Maximum atomic spin moment and maximum gap near the Fermi level of point defects in crystals that contain indium

I run r2SCAN calculations in the unnamed plane-wave code for 8 point defects in crystals that contain indium, and the table shows the resulting maximum atomic spin moment and maximum gap near the Fermi level.

| crystal | crystal structure | defect | max. spin moment of an atom (μB) | max. gap near the Fermi level (eV) |
|---|---|---|---|---|
| Al3Ga2InTe6 | – | Zn-doped, sheet, cell of 36 atoms | 0.1 | 1.4 |
| TaInO4 | P2/c | 3.12% H | 0.1 | 3.6 |
| Y3In2N5 | R-3m | Pb-doped, cell of 30 atoms | 0.2 | 0.8 |
| GaInO3 | P6_3/mmc | As-doped, cell of 30 atoms | 0.3 | 0.5 |
| Ba2In2O5 | Ima2 | P-doped, cell of 36 atoms | 0.5 | 0.8 |
| CuInS2 | I-42d | Ta-doped, cell of 32 atoms | 1.0 | 0.4 |
| In2O3 | R-3c | 6.25% Cu | 1.0 | 1.3 |
| GaInN2 | P-4m2 | 25% Eu, −0.5% biaxial strain in the (001) plane | 6.0 | 0.3 |

As a rule, though not a strict one, a crystal with a larger maximum gap near the Fermi level has a smaller maximum atomic spin moment. Against this tendency, In2O3 with 6.25% Cu has a larger maximum gap near the Fermi level than As-doped GaInO3 (1.3 eV against 0.5 eV) and yet a larger maximum atomic spin moment (1.0 μB against 0.3 μB). GaInN2 with 25% Eu has the smallest maximum gap near the Fermi level, 0.3 eV, and TaInO4 with 3.12% H the largest, 3.6 eV.